**Crystals of space group Cm: volume per atom and band gap**

Listed here are 12 crystals of space group Cm with their volume per atom and band gap, all calculated at the PBEsol level using Quantum ESPRESSO 7.5.

```
crystal      volume per atom (Å³)  band gap (eV)
Al2InB3N6                   8.730           2.44
GeSiC2                     11.090           2.28
YAl2Ga2InN6                12.716           1.57
Sc3AlIn3N7                 11.361           1.30
ScIn3B2N6                  11.564           0.52
CoNi2RuSi8                 13.237           0.00
Cr5Te5S3                   21.514           0.00
VW2MoO10                   12.765           0.00
Si7C                       17.167           0.00
In2Ag2Bi                   22.450           0.00
AlInTlAs3                  26.875           0.00
Co2NiPt5Si8                13.552           0.00
```

AlInTlAs3 has the largest volume per atom in the table (26.875 Å³), and Al2InB3N6 the smallest volume per atom (8.730 Å³). On the whole, the volume per atom is smaller where the band gap is larger.

One exception is YAl2Ga2InN6, whose band gap of 1.57 eV is larger than the 1.30 eV of Sc3AlIn3N7, whilst its volume per atom, 12.716 Å³, is larger than 11.361 Å³. Averaged over the 4 crystals that contain nitrogen, the volume per atom is 11.093 Å³. For the others it is 17.331 Å³.

These calculations say nothing about whether every crystal here can be made, and some are known only on paper.